# Worked example with crystals of space group P4_12_12 and their band gaps

For this exercise we took 9 crystals of space group P4_12_12 and calculated their band gaps with r2SCAN, using VASP. The results are in the table. As a first step, done beforehand, the crystal structures had been relaxed with PBEsol. The mean atomic mass in the table was not a result of the calculations. It followed directly from the chemical formula.

```
crystal  band gap (eV)  mean atomic mass (u)
TeO2             3.271                 53.20
SnF2             3.557                 52.24
LiInO2           2.237                 38.44
GeO2             4.023                 34.88
LiGaO2           3.906                 27.17
LiScO2           4.867                 20.97
SiO2             6.214                 20.03
LiAlO2           5.430                 16.48
CO2              7.382                 14.67
```

The largest band gap in the table belonged to CO2, with 7.382 eV, and the smallest to LiInO2, with 2.237 eV. As a rule, a larger band gap went along with a lower mean atomic mass in this table. The rule was a tendency, and it had exceptions.

The trend did not hold for every pair. TeO2 had the larger band gap (3.271 eV against 2.237 eV), yet its mean atomic mass (53.20 u) was higher than that of LiInO2 (38.44 u). The band gap decreased steadily along the series LiAlO2 5.430 eV, LiGaO2 3.906 eV, LiInO2 2.237 eV, where one element went down its group of the periodic table.